The mean nearest-neighbour distance and minimum direct gap of the 12 crystals of three elements in the following table are calculated values, obtained with HSE12s as implemented in VASP 6.6.1.

```
crystal     structure  mean nearest-neighbour distance (Å)  minimum direct gap (eV)
SnPbO3            R3m                                2.096                     4.65
HfPbO3            R3m                                2.095                     4.28
PbTiO3            R3m                                1.976                     3.64
HfIrAs   half-Heusler                                2.616                     0.42
CuBiS2          I-42d                                2.455                     1.60
HfPdSn   half-Heusler                                2.724                     1.64
ZrPdSn   half-Heusler                                2.741                     1.35
TiIrAs   half-Heusler                                2.535                     1.68
CuInS2          I-42d                                2.386                     1.60
ScCuS2          I-42d                                2.388                     2.73
ZrIrAs   half-Heusler                                2.633                     1.22
CsNO3             R3m                                1.623                     5.78
```

Among the entries, CsNO3 has the largest minimum direct gap at 5.78 eV, while HfIrAs has the smallest, at 0.42 eV. In general, a larger minimum direct gap goes along with a smaller mean nearest-neighbour distance in this set. The tendency does not hold for every pair. TiIrAs has the larger minimum direct gap (1.68 eV against 1.60 eV for CuInS2), yet its mean nearest-neighbour distance of 2.535 Å is larger than that of CuInS2, at 2.386 Å. SnPbO3 and PbTiO3 likewise depart from the tendency, since SnPbO3 has the larger minimum direct gap (4.65 eV versus 3.64 eV) while its mean nearest-neighbour distance of 2.096 Å is larger than the 1.976 Å found for PbTiO3. The 4 crystals that contain oxygen have a mean minimum direct gap of 4.59 eV, while the remaining ones average 1.53 eV.